**Computed elastic constant C13, lattice parameter c and Debye temperature for crystals of space group P-31m**

The table lists the elastic constant C13, lattice parameter c and Debye temperature of 6 crystals of space group P-31m, calculated with PET-MAD-S 1.6 in UPET.

| crystal | C13 (GPa) | c (Å) | elastic Debye temperature (K) |
|---|---|---|---|
| Zr10AlGaPb6 | 47.59 | 5.9617 | 295 |
| Zr10AlGaSb6 | 55.83 | 5.8663 | 333 |
| Zr10AlGaSi6 | 63.51 | 5.6663 | 448 |
| Nb2PbO6 | 56.89 | 5.3229 | 353 |
| Ta2N | 198.06 | 4.9271 | 378 |
| Ta2C | 183.02 | 4.8984 | 420 |

Of all entries, the Debye temperature is highest for Zr10AlGaSi6, at 448 K, and lowest for Zr10AlGaPb6, at 295 K. Across the table, Debye temperature and elastic constant C13 largely rise together. Zr10AlGaSi6 has a higher Debye temperature than Ta2N, 448 K against 378 K, but a lower elastic constant C13, 63.51 GPa against 198.06 GPa. This runs against the trend.